Below are 15 sheets that contain selenium with their energy above the bulk and mean nearest-neighbour distance. The values come from LDA calculations run in SIESTA.

| crystal | form | energy above the bulk (J/m²) | mean nearest-neighbour distance (Å) |
|---|---|---|---|
| TiPtTe2Se2 | 2 layers | 0.38 | 2.5436 |
| GeSnSe4 | 2 layers | 0.31 | 2.6133 |
| GaSbTeSe2 | single layer | 0.35 | 2.7575 |
| W2Se3S | single layer | 0.31 | 2.4611 |
| TiSe2 | 3 layers | 0.41 | 2.5330 |
| Hf3SnSe8 | single layer | 0.29 | 2.6545 |
| MoSe2 | 4 layers | 0.32 | 2.5277 |
| GaInTeSe | single layer | 0.19 | 2.5968 |
| ZrSe2 | 2 layers | 0.28 | 2.6699 |
| HfTiTe2Se2 | single layer | 0.36 | 2.6343 |
| ScSbTe2Se | 2 layers | 0.64 | 2.8617 |
| ScGe2SbSe5 | 2 layers | 0.48 | 2.7342 |
| ZrHfTeSe3 | single layer | 0.30 | 2.6757 |
| ZrTiTe2Se2 | 2 layers | 0.35 | 2.6354 |
| Mo2Se3S | single layer | 0.32 | 2.4554 |

The mean nearest-neighbour distance does not follow the energy above the bulk in any consistent way here. Crystals that contain antimony, 3 in all, average 0.49 J/m² in energy above the bulk, against 0.32 J/m² for the rest.